Using PBE in VASP, we computed the lattice parameter a, Poisson's ratio and Young's modulus of 8 crystals of space group Pnnm. The table summarizes these results.

```
crystal   a (Å)  Poisson's ratio  Young's modulus (GPa)
InS      4.8842             0.17                   34.6
InSe     4.9431             0.19                   32.8
OsP2     5.1276             0.20                  377.6
RuP2     5.1376             0.20                  335.4
OsAs2    5.4770             0.21                  288.7
InTe     5.0587             0.21                   30.2
RuSb2    6.0182             0.23                  191.6
SrCl2    6.7218             0.24                   19.6
```

Among these crystals, the Poisson's ratio is highest for SrCl2 (0.24). It is lowest for InS (0.17). Crystals with a higher Poisson's ratio tend to have a larger lattice parameter a. The trend is not strict. The trend does not hold for InTe and RuP2. InTe has a Poisson's ratio of 0.21, which is higher than the 0.20 of RuP2. Its lattice parameter a of 5.0587 Å is still smaller than the 5.1376 Å of RuP2. Moving one element down its group gives InS 0.17, InSe 0.19, InTe 0.21. The Poisson's ratio increases steadily. The mean Poisson's ratio is 0.19 over the 3 crystals that contain indium. It is 0.22 over the remaining crystals.